### Computed maximum gap near the Fermi level, change in volume per atom and distance to the site's neighbours for point defects in crystals that contain aluminium

This memo reports the maximum gap near the Fermi level, change in volume per atom and distance to the site's neighbours of 10 point defects in crystals that contain aluminium. All values were calculated with PBEsol using VASP 6.6.1.

| crystal | crystal structure | defect | max. gap near the Fermi level (eV) | change in volume (%) | mean distance to neighbours (Å) |
|---|---|---|---|---|---|
| Al2CdS4 | spinel | Zn-doped, cell of 28 atoms | 2.452 | -1.970 | 2.3462 |
| Sc2AlInN4 | I-4m2 | Ga-doped, cell of 32 atoms | 1.440 | -0.931 | 2.2351 |
| AlInP2 | R3m | Zn-doped, cell of 28 atoms | 1.318 | -0.488 | 2.3872 |
| YScAlInN4 | Cm | O-doped, cell of 32 atoms | 1.317 | -0.115 | 2.3228 |
| AlAgS2 | P3m1 | 12.5% P | 0.990 | 0.379 | 2.4735 |
| Al4Ga4AsP7 | P3m1 | 4.76% Ge | 0.810 | 0.530 | 2.4169 |
| AlGa2P3 | P6_3mc | Se-doped, cell of 36 atoms | 1.201 | 0.924 | 2.5172 |
| Al2GaIn3N6 | Cm | Ge-doped, cell of 36 atoms | 0.685 | 0.977 | 1.9218 |
| GaAl3N4 | Pm-3m | C-doped, cell of 32 atoms | 1.474 | 1.020 | 2.0535 |
| AlN | zinc blende | Ge-doped, cell of 32 atoms | 1.476 | 5.573 | 2.2736 |

The values of change in volume per atom do not follow those of distance to the site's neighbours in any recognizable pattern here.